Shear modulus, volume per atom and elastic constant C13 of crystals that contain barium

We calculated the shear modulus, volume per atom and elastic constant C13 of 7 crystals that contain barium with r2SCAN+D3(BJ)-ATM, using the unnamed code. The results are shown in the table below.

```
crystal,shear modulus (GPa),volume per atom (Å³),C13 (GPa)
Ba2AlSbO6 (P4/mmm),113,12.754,103
Ba2TaAlO6 (P4/mmm),119,12.781,112
Ba2NbAlO6 (P4/mmm),115,12.790,112
Ba2ZrHfO6 (P4/mmm),106,14.639,87
KBa4P3O (I4/mcm),21,29.123,21
KBa4Sb3O (I4/mcm),19,36.068,18
KBa4Bi3O (I4/mcm),18,37.678,17
```

There is a tendency in the table: where the elastic constant C13 is higher, the shear modulus is usually higher as well. It is a tendency, not a strict law, so some crystals may not follow it. The 3 crystals that contain potassium have a mean shear modulus of 19 GPa, while the rest have a mean of 113 GPa.